Values of mean nearest-neighbour distance, work function and surface energy for 10 films with (10-10) faces that contain silver are given below. They were computed with VASP 6.6.1 using PBE.

| crystal | crystal structure | film | mean nearest-neighbour distance (Å) | work function (eV) | surface energy (J/m²) |
|---|---|---|---|---|---|
| Na2AgSn(10-10) | P6_3/mmc | 4.2 Å | 2.930 | 2.878 | 0.421 |
| Ag(10-10) | P6_3/mmc | 7.6 Å | 2.887 | 4.468 | 0.759 |
| AgAu(10-10) | R-3m | 4.2 Å | 2.848 | 4.832 | 0.787 |
| AgPt(10-10) | R-3m | 5.7 Å | 2.743 | 4.916 | 1.363 |
| CaAgP(10-10) | P-62m | 18.3 Å | 2.734 | 2.547 | 0.947 |
| LiAg(10-10) | R-3m | 5.9 Å | 2.702 | 3.634 | 0.712 |
| NiAgSn2(10-10) | P-3m1 | 10.8 Å | 2.629 | 4.250 | 0.790 |
| CoAg(10-10) | R-3m | 5.5 Å | 2.491 | 4.412 | 1.064 |
| InAgO2(10-10) | R-3m | 4.8 Å | 2.066 | 5.530 | 1.361 |
| CrAgO2(10-10) | R-3m | 4.4 Å | 1.937 | 4.417 | 1.732 |

Mean nearest-neighbour distance and surface energy tend to move in opposite directions across the table. AgPt(10-10) and NiAgSn2(10-10) do not follow this tendency. The mean nearest-neighbour distance of AgPt(10-10) is larger (2.743 Å vs. 2.629 Å), yet its surface energy is higher than that of NiAgSn2(10-10) (1.363 J/m² vs. 0.790 J/m²). Surface energy: maximum 1.732 J/m² for CrAgO2(10-10), minimum 0.421 J/m² for Na2AgSn(10-10).